I ran revPBE calculations in SIESTA for 12 crystals that contain oxygen, and the table gives the resulting net spin moments per atom. Before these runs, the structures had already been relaxed with PBE. Unlike the other columns, the mean atomic mass came from the formula alone.

| crystal | mean atomic mass (u) | net moment per atom (μB) |
|---|---|---|
| TaNbV2O8 (Pm) | 42 | 0.332 |
| VGeO4 (Cmmm) | 31 | 0.166 |
| NiBiO3 (R3c) | 63 | 0.176 |
| La2MnNiO6 (Fm-3m) | 49 | 0.499 |
| YFeO3 (R3c) | 39 | 0.000 |
| VRuO3 (R3c) | 40 | 0.200 |
| VO2 (C2/m) | 28 | 0.333 |
| Nb2VWO8 (C2/m) | 46 | 0.193 |
| NbIr2RuO8 (Cmm2) | 59 | 0.039 |
| MnO2 (P4_2nm) | 29 | 0.000 |
| La4Ni3O8 (I4/mmm) | 57 | 0.116 |
| NbVO4 (Imm2) | 35 | 0.333 |

In this table the net spin moment per atom and the mean atomic mass showed no clear relation.